Here are density of states near the Fermi level and distance to the site's neighbours for 14 point defects in crystals that contain sulfur. The calculations used PBE+D3(BJ) and were carried out in the unnamed plane-wave code.

```
crystal	crystal structure	defect	DOS within 0.4 eV of the Fermi level (states/eV per atom)	mean distance to neighbours (Å)
Nb2W2Se3S5	P3m1	12.5% V	0.44	2.43
PdS2	Pbca	Cu-doped, cell of 24 atoms	0.34	2.35
TiReMo2S8	Pmm2	N-doped, cell of 24 atoms	0.45	1.98
TaMo3S8	P-6m2	12.5% N	0.07	2.04
PtSeS	C2/m	Br-doped, cell of 36 atoms	0.24	2.63
NbWSe2S2	P-6m2	I-doped, cell of 24 atoms	0.41	2.76
HfNbSnS6	P3m1	Ta-doped, cell of 36 atoms	0.30	2.47
HfTiSe2S2	P2/m	12.5% As	0.26	2.61
TaMoS4	P-6m2	Re-doped, cell of 24 atoms	0.41	2.40
TaSnSe2S2	Pm	As-doped, cell of 24 atoms	0.30	2.69
Pt3Se4S2	P-3m1	Rh-doped, cell of 36 atoms	0.20	2.48
Cu2TeS	P4mm	25% Sb	0.51	2.64
Pd2Te2SeS	P3m1	N-doped, cell of 36 atoms	0.47	2.22
NbSbS4	P-6m2	8.33% W	0.51	2.44
```

For the 3 crystals that contain tantalum, the density of states near the Fermi level averages 0.26 states/eV per atom. For all others it averages 0.38 states/eV per atom. The densities of states near the Fermi level and the distances to the site's neighbours in this table are not clearly related.